## Longitudinal speed of sound, volume per atom and transverse speed of sound of crystals of space group P4/mmm

The table below lists the longitudinal speed of sound, volume per atom and transverse speed of sound of 10 crystals of space group P4/mmm, all calculated with PBEsol in GPAW 26.7.0. Not all of these crystals are necessarily possible to make, and calculations like these do not settle the matter. Some of them exist only on paper.

<table>
<tr><th>crystal</th><th>longitudinal speed of sound (km/s)</th><th>volume per atom (Å³)</th><th>transverse speed of sound (km/s)</th></tr>
<tr><td>ScAlN2</td><td>10.580</td><td>9.94</td><td>6.6</td></tr>
<tr><td>FeRu</td><td>7.170</td><td>11.76</td><td>4.1</td></tr>
<tr><td>KLaSn2O6</td><td>6.600</td><td>13.32</td><td>3.7</td></tr>
<tr><td>CuPt</td><td>4.423</td><td>13.34</td><td>2.1</td></tr>
<tr><td>Sr2TiPbO6</td><td>6.332</td><td>13.37</td><td>3.6</td></tr>
<tr><td>LiAsSe2</td><td>4.682</td><td>19.20</td><td>2.6</td></tr>
<tr><td>PbSnS2</td><td>3.994</td><td>24.65</td><td>2.2</td></tr>
<tr><td>KNaCl2</td><td>4.257</td><td>26.49</td><td>2.4</td></tr>
<tr><td>Ca2TeSe</td><td>4.483</td><td>28.36</td><td>2.6</td></tr>
<tr><td>CsGeI2Cl</td><td>3.083</td><td>36.28</td><td>1.8</td></tr>
</table>

As a rule, though not always, a crystal with a higher longitudinal speed of sound also has a higher transverse speed of sound. CuPt and PbSnS2 show that the rule can fail. The longitudinal speed of sound is higher for CuPt (4.423 km/s) than for PbSnS2 (3.994 km/s), whereas the transverse speed of sound is lower for CuPt (2.1 km/s) than for PbSnS2 (2.2 km/s).